We calculated the ionisation energy, band gap and electron affinity of 13 films with (100) faces with PW91 in VASP 6.6.1. The table reports the results. A separate relaxation with PBE supplied the crystal structures.

```
crystal         crystal structure    film  ionisation energy (eV)  band gap (eV)  electron affinity (eV)
LaAlO3(100)                I4/mcm  10.8 Å                    6.21           3.76                     2.4
Cs2Se3(100)                Cmc2_1   4.1 Å                    4.51           1.41                     3.1
GaAlAs2(100)               Pmn2_1   8.1 Å                    5.41           1.55                     3.9
In3Cu5O4(100)                  P2   4.5 Å                    4.32           0.46                     3.9
Pb3SeS2(100)                 C2/m  19.3 Å                    4.54           0.45                     4.1
LaTi2TaO8(100)              I-4m2  10.6 Å                    6.78           2.68                     4.1
Pb5Te2Se3(100)               C2/m  19.4 Å                    4.72           0.55                     4.2
ScSnSe2I(100)               I-4m2   9.0 Å                    5.71           1.39                     4.3
BiSbSe3(100)                 Pnma   5.8 Å                    5.45           0.92                     4.5
Si3GeC2(100)                   C2  10.2 Å                    4.86           0.21                     4.6
CdSO4(100)                 Pmn2_1   9.9 Å                    7.70           2.77                     4.9
Ga2O3(100)                   C2/m  18.2 Å                    7.10           1.99                     5.1
SiGeO4(100)                  Cmmm   9.2 Å                    7.86           2.33                     5.5
```

Among these crystals, LaAlO3(100) reaches the largest band gap. The crystal with the smallest band gap is Si3GeC2(100). The ionisation energy broadly follows the band gap. The tendency does not hold for LaAlO3(100) and SiGeO4(100). Although the band gap is larger for LaAlO3(100), at 3.76 eV compared with 2.33 eV, its ionisation energy of 6.21 eV is lower than the 7.86 eV of SiGeO4(100). A mean band gap of 2.33 eV holds for the 6 crystals that contain oxygen. The rest have a mean of 0.93 eV.